Here is what I got for 18 point defects in crystals that contain arsenic. The table lists their distance to the site's neighbours and change in volume per atom, all calculated with PBEsol in VASP.

\begin{tabular}{lrrrr}
\hline
crystal & crystal structure & defect & mean distance to neighbours (Å) & change in volume (\%) \\
\hline
Ga3As2P & P3m1 & C-doped, cell of 24 atoms & 2.04 & -4.06 \\
Al2Ga3Sb4As & Imm2 & 25\% Se & 2.53 & -3.26 \\
Ga3In2As5 & R3m & Zn-doped, cell of 30 atoms & 2.42 & -2.45 \\
CsFe2SiAs & I4mm & K-doped, cell of 25 atoms & 3.57 & -1.52 \\
Al3InAs4 & P-43m & S-doped, cell of 32 atoms & 2.50 & -0.66 \\
RbCd4As3 & R-3m & K-doped, cell of 32 atoms & 3.68 & -0.65 \\
SrIn2As2 & P6\_3/mmc & P-doped, cell of 30 atoms & 2.64 & -0.65 \\
Rb2Ca2SbAs & P4mm & Sr-doped, +1.5\% biaxial strain in the (001) plane, cell of 24 atoms & 4.03 & -0.65 \\
GaIn2AsP2 & P3m1 & Cd-doped, cell of 36 atoms & 2.53 & -0.39 \\
TaNb5As3P3 & Cm & 11.1\% Si & 2.59 & -0.24 \\
AlAs & Imm2 & Zn-doped, −1.5\% biaxial strain in the (110) plane, cell of 32 atoms & 2.42 & -0.01 \\
Al2Ga2SbAs3 & Fmm2 & Si-doped, cell of 32 atoms & 2.47 & 0.00 \\
Al2In5Sb2As5 & R3m & 16.7\% Si & 2.57 & 0.12 \\
Al2Ga3SbAs4 & R3m & 8.33\% Se & 2.56 & 0.60 \\
Ga2InSb2As & I-4m2 & Sn-doped, cell of 30 atoms & 2.81 & 0.80 \\
GaIn4As5 & R3m & Sn-doped, cell of 30 atoms & 2.65 & 1.04 \\
Ga4Sb3As & I-42m & Sn-doped, cell of 32 atoms & 2.60 & 1.22 \\
Ga4AsN3 & P-43m & Sn-doped, cell of 32 atoms & 2.22 & 1.79 \\
\hline
\end{tabular}

I get the largest change in volume per atom for Sn-doped Ga4AsN3, 1.79 %, and the smallest change in volume per atom for C-doped Ga3As2P, −4.06 %. I can't see any clear relation between the change in volume per atom and the distance to the site's neighbours in this table.